The table lists the density, maximum zone-centre phonon frequency without LO shift and lattice parameter a of 15 crystals of space group P3m1 that contain sulfur, calculated with PBE+D3(BJ) in GPAW.

```
crystal     density (g/cm³)  max. phonon at Γ, no LO shift (cm⁻¹)   a (Å)
ZnBeS2                  3.4                                575.86  3.5937
SiSeS                   4.0                                516.92  3.3753
CrWSe2S2                7.1                                457.09  3.1604
Mo2TeS3                 6.1                                451.91  3.2284
Mo2TeSe2S               7.0                                425.01  3.2937
WMoTe2S2                8.2                                415.12  3.3134
Mo4Te3Se4S              7.4                                407.13  3.3367
Ge2SeS3                 4.4                                392.41  3.4556
ZrTiSe2S2               4.7                                338.06  3.5583
PtSnSeS3                6.4                                329.45  3.6457
ZnHgS2                  6.1                                327.55  3.9570
ZrSeS                   4.9                                309.70  3.6797
In4TeSeS2               5.3                                261.50  4.0199
Ga2Tl2Se3S              6.3                                259.74  3.9014
In4TeSe2S               5.4                                245.59  4.0625
```

Broadly, lattice parameter a and maximum zone-centre phonon frequency without LO shift run opposite, so a larger lattice parameter a usually means a lower maximum zone-centre phonon frequency without LO shift. The trend fails for ZnBeS2 against WMoTe2S2. With the larger lattice parameter a (3.5937 Å against 3.3134 Å), ZnBeS2 has the higher maximum zone-centre phonon frequency without LO shift (575.86 cm⁻¹ against 415.12 cm⁻¹). The 11 crystals that contain selenium average 358.42 cm⁻¹ in maximum zone-centre phonon frequency without LO shift, the others 442.61 cm⁻¹. Similar in lattice parameter a, at 3.5937 Å and 3.5583 Å, ZnBeS2 and ZrTiSe2S2 differ clearly in maximum zone-centre phonon frequency without LO shift, at 575.86 cm⁻¹ and 338.06 cm⁻¹.

Some of these crystals exist only on paper, and calculations like these do not show which of them can be made.